**Crystals of space group I4mm, with calculated volumes per atom**

The volumes per atom listed here for 9 crystals of space group I4mm are calculated values. We obtained them with PBEsol in SIESTA 5.4.2. Keep in mind that the mean atomic mass is fixed by the formula alone and is not a calculated result.

\begin{tabular}{lrr}
\hline
crystal & mean atomic mass (u) & volume per atom (Å³) \\
\hline
ZrHfNbN3 & 67.44 & 11.287 \\
LaAl3Pt & 82.99 & 20.114 \\
CuAg2Mo2 & 94.24 & 14.964 \\
ReWMo2O12 & 47.12 & 13.708 \\
SrLaAlO4 & 45.36 & 12.590 \\
SrCuPbO4 & 60.34 & 12.754 \\
BaSrTi2O6 & 41.67 & 12.230 \\
BaCuPbO4 & 67.44 & 13.678 \\
VWGe & 102.47 & 14.399 \\
\hline
\end{tabular}

Of the crystals listed, LaAl3Pt has the largest volume per atom (20.114 Å³) and ZrHfNbN3 the smallest (11.287 Å³). As a rule, the volume per atom is larger where the mean atomic mass is higher. This is a tendency, not a strict law. Compare ZrHfNbN3 with ReWMo2O12. Although ZrHfNbN3 has the higher mean atomic mass (67.44 u, against 47.12 u), its volume per atom of 11.287 Å³ is smaller than the 13.708 Å³ of ReWMo2O12. Averaging the volume per atom over the 5 crystals that contain oxygen gives 12.992 Å³. The same average over the other crystals gives 15.191 Å³.